You'll find 9 crystals of space group P4/nmm that contain antimony listed below together with their formation energy and lattice parameter a, each calculated with PBEsol using the unnamed code.

\begin{tabular}{lrr}
\hline
crystal & formation energy (eV/atom) & a (Å) \\
\hline
YInPt2Sb & -0.61 & 4.730 \\
MnAuSb & 0.30 & 4.721 \\
LiAuSb & -0.18 & 4.649 \\
AuPdSb & -0.10 & 4.553 \\
ThSbTe & -1.07 & 4.376 \\
ThSbSe & -1.30 & 4.231 \\
ScHfSb & -0.72 & 4.144 \\
ThSbS & -1.41 & 4.139 \\
SmCoSbF & -1.70 & 4.127 \\
\hline
\end{tabular}

In most cases a higher formation energy goes with a larger lattice parameter a, although there are exceptions. There are exceptions, such as AuPdSb compared with YInPt2Sb. The formation energy is higher for AuPdSb, at -0.10 eV/atom rather than -0.61 eV/atom, and yet the lattice parameter a is smaller, at 4.553 Å rather than 4.730 Å.